Calculations with PBEsol in SIESTA supply the densities of states near the Fermi level of the 8 crystals of two elements gathered in the following table. The crystal structures had been relaxed with PBE before these calculations. Unlike the other columns, the mean atomic mass comes from the formula, not from the calculations.

| crystal | structure | DOS within 0.2 eV of the Fermi level (states/eV per atom) | mean atomic mass (u) |
|---|---|---|---|
| TaAs | P-62m | 0.38 | 127.94 |
| WP2 | Cmc2_1 | 0.18 | 81.93 |
| Ga2Pd | I4/mcm | 0.39 | 81.96 |
| NbW6 | C2/m | 0.38 | 170.85 |
| ZrSi2 | Fddd | 0.34 | 49.13 |
| Be5Pd | F-43m | 0.15 | 25.25 |
| In4Au | Ccce | 0.40 | 131.25 |
| HfN | NiAs type | 0.26 | 96.25 |

At the top of the range in density of states near the Fermi level stands In4Au with 0.40 states/eV per atom, while Be5Pd, with 0.15 states/eV per atom, sits at the bottom. Broadly, the mean atomic mass and the density of states near the Fermi level move in the same direction: the higher the one, the higher the other, with some exceptions. For TaAs, the mean atomic mass of 127.94 u exceeds the 81.96 u of Ga2Pd, yet its density of states near the Fermi level is lower, 0.38 states/eV per atom against 0.39 states/eV per atom, contrary to the trend. For WP2 and Ga2Pd, the mean atomic mass is close (81.93 u and 81.96 u), whereas the density of states near the Fermi level is not (0.18 states/eV per atom and 0.39 states/eV per atom).